## Band gap, minimum optical phonon frequency, maximum zone-centre phonon frequency without LO shift and formation energy of crystals that contain sodium

The table lists the calculated band gap, minimum optical phonon frequency, maximum zone-centre phonon frequency without LO shift and formation energy of 12 crystals that contain sodium, obtained with PBEsol in VASP.

```
crystal,band gap (eV),min. optical phonon at Γ (cm⁻¹),"max. phonon at Γ, no LO shift (cm⁻¹)",formation energy (eV/atom)
NaInF4 (R-3m),4.107,113.1,468.44,-2.608
NaAgO (P4/nmm),0.000,-168.1,377.52,-0.520
NaCa (P4/mmm),0.000,123.8,156.16,0.084
NaPt2 (cubic Laves),0.000,73.1,247.29,-0.289
NaSn3 (Cu3Au type),0.000,57.2,173.44,-0.150
NaGa2 (I4/mmm),0.000,80.0,178.48,-0.053
NaTi2BiO6 (Fm-3m),1.509,-245.6,868.54,-2.451
NaFeAs (P4/nmm),0.000,137.8,313.37,-0.304
NaYF4 (R-3m),6.779,102.6,453.98,-3.681
RbNaF2 (R-3m),5.702,104.9,276.51,-2.635
NaGaTe2 (I-42d),1.422,29.5,213.20,-0.533
NaLiAl2O4 (C2/m),5.509,180.6,686.96,-2.706
```

The highest formation energy, 0.084 eV/atom, belongs to NaCa, the lowest, -3.681 eV/atom, to NaYF4. Crystals with a larger band gap generally have a lower formation energy. RbNaF2 departs from this: its band gap is larger than that of NaLiAl2O4 (5.702 eV against 5.509 eV), yet its formation energy is higher (-2.635 eV/atom against -2.706 eV/atom). The formation energy averages -2.975 eV/atom among the 3 crystals that contain fluorine and -0.769 eV/atom among the rest. Negative values among the tabulated phonon frequencies correspond to imaginary modes, meaning that the structure in this form is not stable.